### Crystals of space group R3m: calculated minimum direct gap, density and mean nearest-neighbour distance

I ran PBE+D4 calculations in CP2K for 8 crystals of space group R3m, and the table below gives the minimum direct gap, density and mean nearest-neighbour distance that came out of them.

\begin{tabular}{lrrr}
\hline
crystal & minimum direct gap (eV) & density (g/cm³) & mean nearest-neighbour distance (Å) \\
\hline
Sb2Te2Se & 0.18 & 6.4 & 2.970 \\
In4TeSeS2 & 0.20 & 5.2 & 2.658 \\
Ga4TeSeS2 & 0.31 & 4.8 & 2.445 \\
InS & 0.61 & 4.7 & 2.541 \\
Ga2AsP & 0.90 & 4.7 & 2.385 \\
Al4TeSeS2 & 1.13 & 3.3 & 2.441 \\
AlGaO3 & 2.57 & 4.9 & 1.908 \\
KBrO3 & 3.39 & 3.2 & 1.949 \\
\hline
\end{tabular}

The minimum direct gap and the mean nearest-neighbour distance broadly run against each other here, so that a larger minimum direct gap usually comes with a smaller mean nearest-neighbour distance. Not every pair fits, though. InS has a minimum direct gap of 0.61 eV and Ga4TeSeS2 one of 0.31 eV, so InS is the one with the larger minimum direct gap, and still its mean nearest-neighbour distance of 2.541 Å is larger than the 2.445 Å of Ga4TeSeS2. The 4 crystals that contain selenium have a mean minimum direct gap of 0.45 eV, while the others average 1.87 eV. No crystal in the table has a minimum direct gap above that of KBrO3, which is 3.39 eV, or below that of Sb2Te2Se, which is 0.18 eV.